Calculated volume per atom, formation energy and minimum direct gap of crystals that contain nitrogen

The table below gives the volume per atom, formation energy and minimum direct gap for 8 crystals that contain nitrogen. All values were obtained from rev-vdW-DF2 calculations carried out in Quantum ESPRESSO 7.5.

```
crystal,volume per atom (Å³),formation energy (eV/atom),minimum direct gap (eV)
AlB7N8 (Amm2),9.4,-1.1625,2.98
AlBN2 (Pmma),11.7,-0.8984,2.64
AlB3N4 (P-6m2),10.8,-0.6611,2.37
GaBAsN (Amm2),16.7,-0.2391,1.45
Al4PN3 (P-6m2),18.1,-0.2147,1.39
AlB3As2N2 (Pmm2),13.7,-0.0293,0.98
AgBiNCl (R3m),19.6,0.0819,1.34
B3AsN2 (P-6m2),12.4,0.4451,0.18
```

The volume per atom and the formation energy are positively correlated: where the volume per atom is larger, the formation energy is usually higher too. For Al4PN3 and B3AsN2 the trend is reversed: Al4PN3 has the larger volume per atom of the two (18.1 Å³ against 12.4 Å³), while its formation energy is lower (−0.2147 eV/atom against 0.4451 eV/atom). Among the crystals considered, AgBiNCl has the largest volume per atom (19.6 Å³), whereas AlB7N8 has the smallest volume per atom (9.4 Å³).